## Outward shift of the neighbours, maximum shift of a host atom and defect formation energy of point defects in crystals that contain germanium

For 14 point defects in crystals that contain germanium, we worked out the outward shift of the neighbours, maximum shift of a host atom and defect formation energy. The method was PBEsol, and the program was the unnamed code. The table shows the values.

\begin{tabular}{lrrrrr}
\hline
crystal & crystal structure & defect & mean outward shift of neighbours (Å) & max. shift of a host atom (Å) & defect formation energy (eV) \\
\hline
SiGe7 & P3m1 & Ge-on-Si antisite, cell of 72 atoms & 0.0 & 0.05 & -0.1 \\
Pt2SiGe & P2\_1/m & Si vacancy, cell of 31 atoms & 0.0 & 0.14 & 1.6 \\
Co2SiGe & P2\_1 & Ge vacancy (next to 7 Co, 3 Ge and 3 Si), cell of 31 atoms & 0.0 & 0.17 & 2.0 \\
Zr5TaGe4 & P4/m & Zr vacancy (6-fold site), cell of 29 atoms & -0.1 & 0.18 & 3.9 \\
GeC & P3m1 & Ge vacancy (site 4 of 5), cell of 29 atoms & 0.2 & 0.18 & 7.8 \\
Ti3Co3SiGe2 & P-6 & Ge vacancy (next to 3 Co and 6 Ti), cell of 26 atoms & -0.1 & 0.25 & 3.2 \\
Ge2SiN4 & Cc & N vacancy (site 2 of 4), cell of 27 atoms & -0.1 & 0.25 & 3.3 \\
NiPdGe & Pmn2\_1 & Pd vacancy (site 2 of 2), cell of 23 atoms & -0.1 & 0.27 & 0.9 \\
Si6GeSn3C2 & P3 & Si vacancy (site 2 of 2), cell of 35 atoms & 0.4 & 0.43 & 3.0 \\
Si5Ge5Pb2 & P3m1 & Si vacancy (site 5 of 5), cell of 35 atoms & -0.5 & 0.53 & -0.6 \\
SiGe2SnO8 & P1 & O vacancy (site 2 of 8), cell of 35 atoms & -0.3 & 0.69 & 3.0 \\
Si2GeSn & P-6m2 & Sn vacancy, cell of 31 atoms & -0.6 & 0.69 & 1.5 \\
Si7Ge4C3 & R3m & C vacancy (site 2 of 3), cell of 41 atoms & -1.3 & 1.29 & -0.6 \\
Cu2HgGeS4 & I-42m & S vacancy, +1.5\% biaxial strain in the (001) plane, cell of 31 atoms & -0.2 & 1.60 & 1.7 \\
\hline
\end{tabular}

The largest outward shift of the neighbours belongs to the Si vacancy in Si6GeSn3C2, with 0.4 Å. The smallest outward shift of the neighbours belongs to the C vacancy in Si7Ge4C3, with -1.3 Å. The maximum shift of a host atom and the outward shift of the neighbours tend to move in opposite directions. A crystal with a larger maximum shift of a host atom usually has a smaller outward shift of the neighbours. The Si vacancy in Si6GeSn3C2 does not fit the trend when compared with the Zr vacancy in Zr5TaGe4. It has the larger maximum shift of a host atom of the two (0.43 Å and 0.18 Å). However, its outward shift of the neighbours is larger (0.4 Å and -0.1 Å).